For 8 crystals with the rutile structure, the shortest interatomic distance, c/a ratio and volume per atom were calculated with PBE using the unnamed code, and the results are given in the table.

| crystal | shortest distance (Å) | c/a | volume per atom (Å³) |
|---|---|---|---|
| SnS2 | 2.539 | 0.61 | 24.4 |
| PbO2 | 2.207 | 0.68 | 14.8 |
| ZnF2 | 2.067 | 0.66 | 12.2 |
| MgF2 | 2.017 | 0.66 | 11.4 |
| TiO2 | 1.958 | 0.64 | 10.7 |
| RuO2 | 1.955 | 0.69 | 10.6 |
| VO2 | 1.922 | 0.62 | 9.9 |
| GeO2 | 1.899 | 0.65 | 9.8 |

The order of the crystals by volume per atom is the same as their order by shortest interatomic distance, without exception. The volume per atom is largest for SnS2 (24.4 Å³) and smallest for GeO2 (9.8 Å³). When the table is divided into the 5 crystals that contain oxygen and the others, mean volumes per atom of 11.2 Å³ and 16.0 Å³ are found, respectively.